### Calculated band gap, density and maximum atomic spin moment of crystals that contain fluorine

The values below are calculated, not measured. They give the band gap, density and maximum atomic spin moment of 7 crystals that contain fluorine, from PBE+U runs in GPAW.

```
crystal       structure  band gap (eV)  density (g/cm³)  max. spin moment of an atom (μB)
KNaVF6            F-43m           0.00            2.568                             1.118
CuClF      half-Heusler           0.00            4.372                             0.465
RbKVF6            F-43m           0.00            2.480                             1.111
CdCoF4             Cmmm           2.09            4.877                             2.717
ZrVF6             Fm-3m           3.13            3.011                             2.654
MnClF      half-Heusler           3.52            3.576                             4.567
Cs2NaCrF6         Fm-3m           4.96            4.350                             2.827
```

The maximum atomic spin moment and the band gap tend to rise together. A larger maximum atomic spin moment usually comes with a larger band gap. Compare CdCoF4 and ZrVF6: maximum atomic spin moment 2.717 μB and 2.654 μB, band gap 2.09 eV and 3.13 eV. Here the crystal with the larger maximum atomic spin moment has the smaller band gap, against the trend.